For this exercise I calculated the maximum lasting d-shell moment, maximum instantaneous d-shell moment and Sommerfeld coefficient of 9 crystals that contain sulfur with PBEsol+DMFT, running w2dynamics, and collected the results in the table below. All calculations start from structures relaxed with another method, r2SCAN+rVV10. The calculations assume a paramagnet at 600 K.

| crystal | structure | max. lasting moment of a d shell (μB) | max. instantaneous moment of a d shell (μB) | Sommerfeld coefficient γ (mJ/(K²·mol of atoms)) |
|---|---|---|---|---|
| MoSnS4 | P2/m | 0.441 | 1.87 | 1.2 |
| VS2 | P6_3/mmc | 0.480 | 1.80 | 4.0 |
| VS2 | R-3m | 0.388 | 1.82 | 2.7 |
| ZrMoTe2S2 | P-6m2 | 0.086 | 1.74 | 1.7 |
| Nb2Te2SeS | P3m1 | 0.304 | 1.75 | 3.6 |
| TiMoTe2S2 | P3m1 | 0.174 | 1.78 | 1.2 |
| TiMoSe2S2 | P3m1 | 0.056 | 1.76 | 0.4 |
| Ti2TeSe2S | P3m1 | 0.088 | 1.53 | 0.8 |
| TiMoTe2S2 | P-6m2 | 0.214 | 1.75 | 1.9 |

No crystal in the table has a Sommerfeld coefficient above that of VS2 (P6_3/mmc) (4.0 mJ/(K²·mol of atoms)) or below that of TiMoSe2S2 (0.4 mJ/(K²·mol of atoms)). A larger Sommerfeld coefficient tends to come with a larger maximum lasting d-shell moment here, although the pattern is not strict. There are exceptions, such as TiMoTe2S2 (P-6m2) and MoSnS4: TiMoTe2S2 (P-6m2) has the larger Sommerfeld coefficient (1.9 mJ/(K²·mol of atoms) against 1.2 mJ/(K²·mol of atoms)), yet its maximum lasting d-shell moment is smaller (0.214 μB against 0.441 μB). A mean Sommerfeld coefficient of 1.1 mJ/(K²·mol of atoms) holds for the 4 crystals that contain titanium, and one of 2.6 mJ/(K²·mol of atoms) for all others. Keep in mind that these calculations say nothing about whether each crystal can actually be made. Some are known only on paper.